**Values of shear modulus, longitudinal speed of sound and elastic constant C44 calculated for crystals that contain silicon**

Below are the shear modulus, longitudinal speed of sound and elastic constant C44 of 14 crystals that contain silicon, obtained from PET-MAD-S 1.6 calculations in UPET. The mean atomic mass requires no calculation, since the formula alone fixes it.

| crystal | structure | shear modulus (GPa) | mean atomic mass (u) | longitudinal speed of sound (km/s) | C44 (GPa) |
|---|---|---|---|---|---|
| InSiP | R3m | 37 | 57.96 | 5.4 | 32 |
| TaSiC2 | P-4m2 | 86 | 58.26 | 6.4 | 81 |
| AlW6SiC4 | P-6m2 | 114 | 100.51 | 5.5 | 146 |
| Nb6AlSiC4 | P-6m2 | 112 | 55.05 | 7.1 | 167 |
| Si7Pb | I-42m | 45 | 50.47 | 6.0 | 56 |
| Si3As3N | P6_3/m | 38 | 46.15 | 5.9 | 41 |
| VInSi2O8 | I-4m2 | 85 | 29.16 | 8.3 | 64 |
| ZnCdSi2As4 | I-4 | 39 | 66.71 | 4.9 | 50 |
| HfTa2SiC4 | P3m1 | 87 | 77.06 | 5.7 | 87 |
| GaPt6SiGe | P-6 | 32 | 148.99 | 3.7 | 54 |
| SiGe | R3 | 54 | 50.36 | 5.7 | 54 |
| Si3Pb3N8 | R3 | 46 | 58.42 | 5.3 | 47 |
| TaNbSi2 | R-3m | 66 | 82.51 | 5.4 | 123 |
| SiO2 | P4_2/mnm | 222 | 20.03 | 11.7 | 256 |

Ordered by longitudinal speed of sound, the crystals fall roughly into the reverse order of mean atomic mass. Compared with SiGe, TaSiC2 has a higher longitudinal speed of sound (6.4 km/s against 5.7 km/s) but a higher mean atomic mass (58.26 u against 50.36 u), contrary to the trend.